The table lists the distance to the site's neighbours and maximum gap near the Fermi level of 10 point defects in crystals that contain gallium, calculated with r2SCAN+D3(BJ) in the unnamed plane-wave code.

| crystal | crystal structure | defect | mean distance to neighbours (Å) | max. gap near the Fermi level (eV) |
|---|---|---|---|---|
| GaCuHg2S4 | I-4 | 25% Ag | 2.510 | 0.5 |
| GaP | wurtzite | Se-doped, cell of 48 atoms | 2.571 | 0.5 |
| GaInTeSe | R3m | 11.1% Si | 2.620 | 0.8 |
| GaInF6 | R-3 | Cd-doped, cell of 32 atoms | 2.143 | 5.0 |
| Ga3In3Te4Se2 | Cm | Br-doped, cell of 36 atoms | 2.800 | 0.9 |
| Al3Ga5Se8 | P3m1 | 16.7% Cd | 2.605 | 0.6 |
| Ga2SnI6 | R3 | Pb-doped, cell of 36 atoms | 3.267 | 2.3 |
| GaCd2AgTe4 | I-42m | Ge-doped, cell of 32 atoms | 2.734 | 0.4 |
| GaS | P6_3/mmc | 6.25% Pb | 2.652 | 0.9 |
| GaSb | zinc blende | Sc-doped, cell of 32 atoms | 2.800 | 0.7 |

We see no clear link between the maximum gap near the Fermi level and the distance to the site's neighbours among these crystals. The largest distance to the site's neighbours in the table belongs to Pb-doped Ga2SnI6 (3.267 Å), the smallest to Cd-doped GaInF6 (2.143 Å).